Table of Fermi velocity, bulk modulus and shear modulus for crystals of two elements

For 11 crystals of two elements, the Fermi velocity, bulk modulus and shear modulus were calculated with AM05 in VASP 6.6.1 and collected in the table below.

| crystal | structure | mean Fermi velocity (×10⁵ m/s) | bulk modulus (GPa) | shear modulus (GPa) |
|---|---|---|---|---|
| NiPt3 | Cu3Au type | 2.96 | 273.4 | 103.2 |
| Co3Pt | Cu3Au type | 3.29 | 236.6 | 118.1 |
| FeCo | CsCl type | 3.65 | 217.2 | 101.1 |
| AuPd | CsCl type | 4.70 | 183.1 | 39.3 |
| CuPd | CsCl type | 3.79 | 182.5 | 53.4 |
| NiSi2 | fluorite | 6.55 | 162.5 | 54.3 |
| PtAs | NiAs type | 6.84 | 162.4 | 27.5 |
| NiSi2 | I4/mmm | 6.33 | 155.1 | 20.7 |
| In2Ir | P4/mmm | 8.13 | 111.9 | 47.5 |
| WS3 | ReO3 type | 5.36 | 102.9 | 43.8 |
| In2Pd | P4/mmm | 9.77 | 79.0 | 22.5 |

The Fermi velocity ranged from 2.96 ×10⁵ m/s for NiPt3 to 9.77 ×10⁵ m/s for In2Pd. Crystals with a higher Fermi velocity tended to have a lower bulk modulus. Compared with WS3, PtAs had a higher Fermi velocity, 6.84 ×10⁵ m/s against 5.36 ×10⁵ m/s, but a higher bulk modulus, 162.4 GPa against 102.9 GPa, contrary to the tendency.